# Minimum optical phonon frequency, Poisson's ratio and maximum zone-centre phonon frequency without LO shift for a set of crystals of two elements

Below are the minimum optical phonon frequency, Poisson's ratio and maximum zone-centre phonon frequency without LO shift of 7 crystals of two elements. The values are results of r2SCAN+D3(BJ)-ATM calculations carried out with the unnamed plane-wave code.

| crystal | structure | min. optical phonon at Γ (cm⁻¹) | Poisson's ratio | max. phonon at Γ, no LO shift (cm⁻¹) |
|---|---|---|---|---|
| ZnCl2 | R-3m | 128 | 0.2871 | 261.6 |
| SiO2 | rutile | 231 | 0.2079 | 963.6 |
| MgCl2 | R-3m | 161 | 0.2542 | 350.9 |
| InSe | P6_3/mmc | 16 | 0.2672 | 227.7 |
| CdCl2 | R-3m | 134 | 0.2865 | 230.1 |
| GeO2 | rutile | 165 | 0.2553 | 861.3 |
| InSe | R3m | 40 | 0.2618 | 227.7 |

A higher minimum optical phonon frequency usually goes together with a lower Poisson's ratio in this table. The trend is broken by ZnCl2 and InSe (P6_3/mmc). With 128 cm⁻¹, ZnCl2 has a higher minimum optical phonon frequency than InSe (P6_3/mmc) with 16 cm⁻¹, but the Poisson's ratio of ZnCl2 (0.2871) is higher than that of InSe (P6_3/mmc) (0.2672). Averaged over the 3 crystals that contain chlorine, the Poisson's ratio is 0.2759, compared with 0.2480 for the remaining crystals. The Poisson's ratio ranges from 0.2079 for SiO2 to 0.2871 for ZnCl2.